PBEsol calculations in CP2K gave the density, mean nearest-neighbour distance and formation energy listed here for 15 crystals that contain silicon. Calculations like these leave open whether all the crystals can be made. Some of them exist only on paper.

| crystal | structure | density (g/cm³) | mean nearest-neighbour distance (Å) | formation energy (eV/atom) |
|---|---|---|---|---|
| NiSi | Pnma | 6.06 | 2.2676 | -0.5694 |
| ScCu2Si2 | I4/mmm | 5.28 | 2.4242 | -0.5605 |
| Si4Ge2Sn3C5 | Cm | 5.09 | 2.0573 | 0.4311 |
| HfSi2 | fluorite | 6.52 | 2.6871 | 0.1980 |
| TiSi | Pnma | 4.32 | 2.4737 | -0.8510 |
| ZrTaVSi6 | P2 | 6.27 | 2.5460 | -0.5720 |
| SiSbAsO7 | P6_3 | 3.97 | 1.7700 | -1.3650 |
| TiSiO4 | Cmmm | 4.22 | 1.8313 | -2.8859 |
| VNi2Si | Heusler | 7.24 | 2.4463 | -0.4066 |
| SiGe3O8 | Immm | 5.58 | 1.8535 | -1.8864 |
| SiAs2O7 | P6_3/m | 3.68 | 1.7227 | -1.4404 |
| ZrW3Si8 | Amm2 | 8.26 | 2.5518 | -0.1633 |
| HfTi2NiSi4 | Pm | 6.20 | 2.4214 | -0.5929 |
| PtSi2SnC2 | Imm2 | 7.66 | 2.0045 | 0.0388 |
| WSi2 | I4/mmm | 9.90 | 2.5991 | -0.4336 |

HfSi2 has the largest mean nearest-neighbour distance in the table, 2.6871 Å, and SiAs2O7 the smallest mean nearest-neighbour distance, 1.7227 Å. Crystals with a larger mean nearest-neighbour distance mostly have a higher density as well. Not all crystals follow this. TiSi has a larger mean nearest-neighbour distance than PtSi2SnC2 (2.4737 Å against 2.0045 Å) but a lower density (4.32 g/cm³ against 7.66 g/cm³). TiSi (2.4737 Å) and VNi2Si (2.4463 Å) hardly differ in mean nearest-neighbour distance, but their density is 4.32 g/cm³ and 7.24 g/cm³.